**Films with (010) faces that contain oxygen: band gap, ionisation energy and electron affinity**

We report here the band gap, ionisation energy and electron affinity of 8 films with (010) faces that contain oxygen, as calculated at the HSE06 level in VASP. All calculations were carried out on structures relaxed beforehand with r2SCAN.

```json
[
  {"crystal": "PbO2(010)", "crystal structure": "Pbcn", "film": "11.9 Å", "band gap (eV)": 1.18, "ionisation energy (eV)": 8.445, "electron affinity (eV)": 7.264},
  {"crystal": "MgCd3O4(010)", "crystal structure": "Amm2", "film": "8.6 Å", "band gap (eV)": 1.93, "ionisation energy (eV)": 6.146, "electron affinity (eV)": 4.216},
  {"crystal": "TaVO5(010)", "crystal structure": "P2_1/m", "film": "5.6 Å", "band gap (eV)": 3.50, "ionisation energy (eV)": 7.970, "electron affinity (eV)": 4.466},
  {"crystal": "ScOF(010)", "crystal structure": "P2_1/c", "film": "10.2 Å", "band gap (eV)": 3.51, "ionisation energy (eV)": 4.664, "electron affinity (eV)": 1.153},
  {"crystal": "NbVO5(010)", "crystal structure": "Cm", "film": "3.7 Å", "band gap (eV)": 3.67, "ionisation energy (eV)": 7.890, "electron affinity (eV)": 4.215},
  {"crystal": "ZrGeO4(010)", "crystal structure": "P2_1/c", "film": "7.0 Å", "band gap (eV)": 4.50, "ionisation energy (eV)": 8.555, "electron affinity (eV)": 4.051},
  {"crystal": "MgSc2GeO6(010)", "crystal structure": "P2_1/c", "film": "5.3 Å", "band gap (eV)": 4.87, "ionisation energy (eV)": 7.362, "electron affinity (eV)": 2.497},
  {"crystal": "NbAlO4(010)", "crystal structure": "Pbcn", "film": "5.6 Å", "band gap (eV)": 5.48, "ionisation energy (eV)": 8.556, "electron affinity (eV)": 3.081}
]
```

- At 5.48 eV, the band gap of NbAlO4(010) is the largest in the set. The smallest value, 1.18 eV, belongs to PbO2(010).
- Crystals with a larger band gap generally have a smaller electron affinity.
- ZrGeO4(010) and ScOF(010) depart from this pattern: with 4.50 eV against 3.51 eV, ZrGeO4(010) has the larger band gap, yet its electron affinity of 4.051 eV is larger than the 1.153 eV found for ScOF(010).
- A similar band gap does not imply a similar electron affinity: TaVO5(010) and ScOF(010), at 3.50 eV and 3.51 eV, have electron affinities of 4.466 eV and 1.153 eV respectively.